On the density of states near the Fermi level and work function of films that contain nitrogen

The table lists density of states near the Fermi level and work function for 9 films that contain nitrogen, calculated with revPBE in SIESTA 5.4.2. Prior to these runs, each structure was relaxed with PBE.

| crystal | crystal structure | film | DOS within 0.2 eV of the Fermi level (states/eV per atom) | work function (eV) |
|---|---|---|---|---|
| WN(11-20) | WC type | 4.3 Å | 0.68 | 4.0 |
| NbN(11-20) | WC type | 7.4 Å | 0.57 | 3.5 |
| Nb2V2CN3(010) | Cm | 7.6 Å | 0.45 | 3.2 |
| ZrHfN2(010) | C2/m | 4.8 Å | 0.66 | 2.8 |
| ZrTi7N4(010) | Amm2 | 7.0 Å | 0.89 | 2.8 |
| HfTi2CN2(110) | I4/mmm | 8.9 Å | 0.31 | 2.7 |
| ZrTiN2(100) | Pmmn | 6.2 Å | 0.46 | 2.6 |
| ZrMoN2(11-20) | P-6m2 | 7.3 Å | 0.43 | 2.3 |
| HfN(001) | rock salt | 6.8 Å | 0.25 | 1.9 |

A higher density of states near the Fermi level mostly goes with a larger work function. One case against the tendency is ZrTi7N4(010) versus NbN(11-20): density of states near the Fermi level 0.89 states/eV per atom against 0.57 states/eV per atom, but work function 2.8 eV against 3.5 eV, so the work function of ZrTi7N4(010) is smaller.